Calculations with PBE, performed in VASP 6.6.1, yield the mean nearest-neighbour distance, density and formation energy of the 17 crystals that contain niobium listed below. No calculation enters the mean atomic mass, which is given by the formula of each crystal.

| crystal | mean atomic mass (u) | mean nearest-neighbour distance (Å) | density (g/cm³) | formation energy (eV/atom) |
|---|---|---|---|---|
| RbKNb2O6 (Pma2) | 41 | 2.0828 | 4.128 | -2.5431 |
| TaNbCS (Imm2) | 79 | 2.3469 | 9.785 | -0.6811 |
| Hf3NbO8 (I-42m) | 63 | 2.0376 | 9.370 | -3.2042 |
| Nb3WSi4 (Pm) | 72 | 2.5370 | 7.817 | -0.4061 |
| Zr2NbN3 (C2/c) | 53 | 2.2506 | 7.517 | -1.5133 |
| Nb2WMoO8 (Cmm2) | 49 | 2.0080 | 7.035 | -2.2365 |
| Zr2NbVSi4 (Pmmm) | 55 | 2.6466 | 5.585 | -0.3731 |
| HfNbV4 (R-3m) | 79 | 2.6747 | 8.341 | -0.0102 |
| NbAl3Cu3Mo (Pm) | 58 | 2.6452 | 6.570 | -0.0355 |
| NbWSi4 (Cmmm) | 65 | 2.6622 | 7.585 | -0.4088 |
| TiNbN2 (Imma) | 42 | 2.1538 | 6.769 | -1.3051 |
| Zr2NbSiO8 (Cmmm) | 36 | 1.9179 | 5.194 | -2.8928 |
| Nb5MoN6 (P-6m2) | 54 | 2.1993 | 8.400 | -0.9782 |
| TaNbSb2 (Cm) | 129 | 2.8020 | 10.033 | -0.0518 |
| TaNb2N3 (P-6m2) | 68 | 2.2334 | 10.344 | -1.1690 |
| NbWSi2Ge2 (Amm2) | 80 | 2.6843 | 8.784 | -0.2359 |
| Ti4NbN5 (C2/m) | 35 | 2.1131 | 5.979 | -1.5950 |

A larger mean nearest-neighbour distance goes, as a rule, with a higher formation energy. An exception is Zr2NbN3 compared with Nb5MoN6. Although Zr2NbN3 has the larger mean nearest-neighbour distance, 2.2506 Å against 2.1993 Å, its formation energy of -1.5133 eV/atom is lower than the -0.9782 eV/atom of Nb5MoN6. A mean formation energy of -2.7191 eV/atom is found for the 4 crystals that contain oxygen, and one of -0.6741 eV/atom for the rest. PBE usually gives volumes slightly larger than measured, and hence densities slightly too low.